A survey of volume per atom and effective hole mass in crystals of three elements

Calculations with r2SCAN in the unnamed plane-wave code supplied the volume per atom and effective hole mass for the 9 crystals of three elements listed here. The mean atomic mass is included for reference. It depends only on the formula and not on any calculation.

| crystal | structure | volume per atom (Å³) | hole mass (mₑ) | mean atomic mass (u) |
|---|---|---|---|---|
| InTl3S4 | I422 | 26.457 | 0.5 | 107.03 |
| In3AsP2 | Cc | 26.630 | 0.1 | 80.22 |
| BeCd2Se3 | Cc | 24.235 | 0.4 | 78.46 |
| Na2Ag7P3 | C2/m | 29.419 | 0.7 | 74.50 |
| W2SO5 | P4mm | 18.024 | 1.4 | 59.97 |
| Sc3Ga2N5 | I4/mmm | 10.704 | 0.3 | 34.43 |
| Sc4S3O3 | R32 | 15.911 | 0.7 | 32.40 |
| Sc5GaN6 | C2/m | 11.081 | 0.4 | 31.55 |
| NaAlO2 | P4_12_12 | 12.435 | 2.5 | 20.49 |

Crystals with a larger volume per atom tend, on the whole, to have a higher mean atomic mass as well. The tendency does not hold everywhere. For Na2Ag7P3, the volume per atom is 29.419 Å³, above the 26.457 Å³ of InTl3S4, but the mean atomic mass of Na2Ag7P3, 74.50 u, is lower than that of InTl3S4, 107.03 u.